The table lists density and volume per atom for 15 crystals that contain aluminium, calculated with PET-OMat-S in UPET. Unlike the other columns, the mean atomic mass comes from the formula alone.

```json
[
  {"crystal": "Al3Ru2W3", "structure": "Pmm2", "mean atomic mass (u)": 104.3, "density (g/cm³)": 11.600, "volume per atom (Å³)": 14.93},
  {"crystal": "Ta3Al3C5", "structure": "P6_3/mmc", "mean atomic mass (u)": 62.2, "density (g/cm³)": 9.145, "volume per atom (Å³)": 11.29},
  {"crystal": "AlCuRh2", "structure": "Pmm2", "mean atomic mass (u)": 74.1, "density (g/cm³)": 9.089, "volume per atom (Å³)": 13.54},
  {"crystal": "Al5CoNi2Pt2", "structure": "C2/m", "mean atomic mass (u)": 70.1, "density (g/cm³)": 8.862, "volume per atom (Å³)": 13.14},
  {"crystal": "MnAlNiRh", "structure": "Pmmm", "mean atomic mass (u)": 60.9, "density (g/cm³)": 7.746, "volume per atom (Å³)": 13.05},
  {"crystal": "Al2NiRu", "structure": "Cmmm", "mean atomic mass (u)": 53.4, "density (g/cm³)": 6.932, "volume per atom (Å³)": 12.80},
  {"crystal": "Al4Ni2AgRu", "structure": "P4/mmm", "mean atomic mass (u)": 54.3, "density (g/cm³)": 6.692, "volume per atom (Å³)": 13.47},
  {"crystal": "AlInCu2O4", "structure": "C2/m", "mean atomic mass (u)": 41.6, "density (g/cm³)": 5.669, "volume per atom (Å³)": 12.19},
  {"crystal": "AlGa3In4As8", "structure": "I-4m2", "mean atomic mass (u)": 80.9, "density (g/cm³)": 5.051, "volume per atom (Å³)": 26.60},
  {"crystal": "Zr3TiAl3Si", "structure": "Pm", "mean atomic mass (u)": 53.8, "density (g/cm³)": 4.920, "volume per atom (Å³)": 18.16},
  {"crystal": "AlGaIn2S6", "structure": "R3", "mean atomic mass (u)": 51.9, "density (g/cm³)": 4.208, "volume per atom (Å³)": 20.47},
  {"crystal": "Al2GaBN4", "structure": "Cm", "mean atomic mass (u)": 23.8, "density (g/cm³)": 4.082, "volume per atom (Å³)": 9.69},
  {"crystal": "AlGaAsP", "structure": "P3m1", "mean atomic mass (u)": 50.7, "density (g/cm³)": 3.783, "volume per atom (Å³)": 22.23},
  {"crystal": "ScAlSeS2", "structure": "P2/m", "mean atomic mass (u)": 43.0, "density (g/cm³)": 3.182, "volume per atom (Å³)": 22.44},
  {"crystal": "Sc3Al", "structure": "Cu3Au type", "mean atomic mass (u)": 40.5, "density (g/cm³)": 3.088, "volume per atom (Å³)": 21.76}
]
```

A higher mean atomic mass generally goes with a higher density in this set. The trend does not hold for AlGa3In4As8 and MnAlNiRh. With 80.9 u against 60.9 u, the mean atomic mass of AlGa3In4As8 is higher, while its density, 5.051 g/cm³ against 7.746 g/cm³, is lower. The lower density of AlGa3In4As8 despite its heavier atoms follows from its volume per atom, 26.60 Å³ compared with 13.05 Å³ for MnAlNiRh. The 4 crystals that contain gallium have a mean density of 4.281 g/cm³, the others one of 6.993 g/cm³. The highest density is found for Al3Ru2W3 and the lowest density for Sc3Al, at 11.600 g/cm³ and 3.088 g/cm³.